**Computed elastic constant C33 and elastic constant C13 for crystals that contain copper**

Here are the calculated elastic constant C33 and elastic constant C13 of 14 crystals that contain copper. Method: EAM, run in LAMMPS. Unlike the other columns, the mean atomic mass follows directly from the formula.

| crystal | structure | C33 (GPa) | mean atomic mass (u) | C13 (GPa) |
|---|---|---|---|---|
| Ti7Al4Cu3 | P4mm | 92.56 | 45.26 | 75.86 |
| Co2NiCu3 | P-3m1 | 258.12 | 61.20 | 80.83 |
| Al2Cu3Ag3 | R-3m | 136.26 | 71.03 | 61.70 |
| Al2Cu3Ag | P3m1 | 161.87 | 58.75 | 79.13 |
| CoNiCu | P3m1 | 291.05 | 60.39 | 82.74 |
| NiCu3Pt | P3m1 | 184.50 | 88.88 | 67.69 |
| Cu3Pt2 | R-3m | 257.32 | 116.16 | 107.42 |
| Al2Cu2Ag | R3m | 172.50 | 57.79 | 79.40 |
| CoCu7 | P-6m2 | 260.20 | 62.97 | 76.39 |
| Al4NiCu2 | R3m | 100.61 | 41.96 | 54.95 |
| FeCu | R-3m | 242.85 | 59.70 | 81.35 |
| CoNi2Cu | R3m | 305.02 | 59.97 | 87.34 |
| CoCu2Pt | R3m | 239.80 | 95.28 | 92.54 |
| Al2CoCu2 | R3m | 165.21 | 48.00 | 59.19 |

Cu3Pt2 has the highest elastic constant C13, at 107.42 GPa. Al4NiCu2 has the lowest elastic constant C13, at 54.95 GPa. In most cases, the crystal with the higher elastic constant C33 also has the higher elastic constant C13. Compare CoCu7 and CoCu2Pt. CoCu7 has a higher elastic constant C33 (260.20 GPa, against 239.80 GPa for CoCu2Pt), but a lower elastic constant C13 (76.39 GPa, against 92.54 GPa). The elastic constant C33 of Co2NiCu3 is 258.12 GPa, close to the 257.32 GPa of Cu3Pt2. Yet the elastic constant C13 is 80.83 GPa for Co2NiCu3 and 107.42 GPa for Cu3Pt2.